Calculated with LDA in GPAW 26.7.0, the band gap, ionisation energy and electron affinity of 9 films that contain fluorine are collected in the table below. All calculations start from structures relaxed with PBEsol.

| crystal | crystal structure | film | band gap (eV) | ionisation energy (eV) | electron affinity (eV) |
|---|---|---|---|---|---|
| BaZnAsF(100) | P4/nmm | 4.2 Å | 0.95 | 4.13 | 3.18 |
| SnF2(001) | P4_12_12 | 10.3 Å | 2.85 | 5.54 | 2.69 |
| BaSrI2F2(010) | P2_1/m | 9.1 Å | 4.01 | 6.14 | 2.12 |
| KF(001) | rock salt | 15.9 Å | 5.48 | 6.41 | 0.93 |
| LiSbBr2F2(100) | Pmn2_1 | 7.8 Å | 3.05 | 6.91 | 3.86 |
| K2GeF6(10-10) | P-3m1 | 19.5 Å | 5.81 | 7.68 | 1.87 |
| Li2TiF6(001) | P4_2/mnm | 17.8 Å | 4.63 | 8.61 | 3.98 |
| MgF2(100) | rutile | 11.6 Å | 6.32 | 9.83 | 3.51 |
| KSbF6(001) | Fm-3m | 13.6 Å | 5.19 | 9.85 | 4.67 |

Ionisation energy ranges from 4.13 eV for BaZnAsF(100) to 9.85 eV for KSbF6(001). As a rule, a higher ionisation energy goes with a larger band gap in this table, though not in every case. Li2TiF6(001) and KF(001) go against this tendency. The ionisation energy of Li2TiF6(001) is higher (8.61 eV against 6.41 eV), but its band gap is smaller (4.63 eV against 5.48 eV).